This table covers 12 crystals that contain sulfur. For each of them it gives the density of states near the Fermi level and Fermi velocity. The values come from PBE calculations run in GPAW. The crystal structures had been relaxed with PBE+D3(BJ) before these calculations.

| crystal | structure | DOS within 0.2 eV of the Fermi level (states/eV per atom) | mean Fermi velocity (×10⁵ m/s) |
|---|---|---|---|
| Pt2TeS | R3m | 0.529 | 6.55 |
| TaS2 | CdI2 type | 0.466 | 5.59 |
| HgS | rock salt | 0.421 | 5.47 |
| WS3 | ReO3 type | 0.654 | 5.17 |
| NbSeS | P3m1 | 0.567 | 4.74 |
| HgS | NiAs type | 0.196 | 4.22 |
| TiSeS | P3m1 | 0.248 | 3.68 |
| ReTeS | R3m | 0.748 | 3.21 |
| TaS2 | R3m | 0.733 | 2.77 |
| NbS2 | R3m | 0.861 | 2.49 |
| NbSeS | R3m | 0.887 | 2.31 |
| NbTeS | R3m | 0.966 | 2.20 |

No crystal in the table exceeds the density of states near the Fermi level of NbTeS, which is 0.966 states/eV per atom. None falls below that of HgS (NiAs type), which is 0.196 states/eV per atom. Crystals with a higher Fermi velocity mostly have a lower density of states near the Fermi level. An exception appears with Pt2TeS and HgS (NiAs type). With 6.55 ×10⁵ m/s, Pt2TeS has the higher Fermi velocity, while HgS (NiAs type) has 4.22 ×10⁵ m/s. The density of states near the Fermi level of Pt2TeS, 0.529 states/eV per atom, is higher than the 0.196 states/eV per atom of HgS (NiAs type). The tendency also fails for WS3 relative to TiSeS. Here WS3 is the crystal with the higher Fermi velocity, 5.17 ×10⁵ m/s as opposed to 3.68 ×10⁵ m/s. Its density of states near the Fermi level, however, is higher than that of TiSeS, with 0.654 states/eV per atom as opposed to 0.248 states/eV per atom. The mean density of states near the Fermi level is 0.820 states/eV per atom for the 4 crystals that contain niobium. For the rest it is 0.499 states/eV per atom.